**Calculated shear modulus, density, Poisson's ratio and longitudinal speed of sound of crystals of space group P-4m2**

The values of shear modulus, density, Poisson's ratio and longitudinal speed of sound in this table are calculated, not measured. They come from SevenNet-0 runs in SevenNet 0.13.0 for 9 crystals of space group P-4m2.

| crystal | shear modulus (GPa) | density (g/cm³) | Poisson's ratio | longitudinal speed of sound (km/s) |
|---|---|---|---|---|
| Si7Ge | 45 | 2.69 | 0.2839 | 7.4 |
| B2AsP | 60 | 4.12 | 0.3195 | 7.4 |
| Zn2SeS | 26 | 4.59 | 0.3238 | 4.6 |
| Ga2SbAs | 18 | 5.22 | 0.3253 | 3.7 |
| ScInN2 | 47 | 5.09 | 0.3380 | 6.1 |
| GaBP2 | 33 | 3.77 | 0.3501 | 6.1 |
| TaCo3Rh3W | 55 | 13.12 | 0.3836 | 4.7 |
| Nb6CoRh | 48 | 8.81 | 0.3891 | 5.5 |
| Cu2PF | 17 | 5.51 | 0.4168 | 4.6 |

The highest density here is 13.12 g/cm³, for TaCo3Rh3W. The lowest is 2.69 g/cm³, for Si7Ge. Sorting by Poisson's ratio roughly sorts by density in the same direction. The match is not exact. GaBP2 has a higher Poisson's ratio than Zn2SeS, at 0.3501 against 0.3238. Yet its density is lower, at 3.77 g/cm³ against 4.59 g/cm³.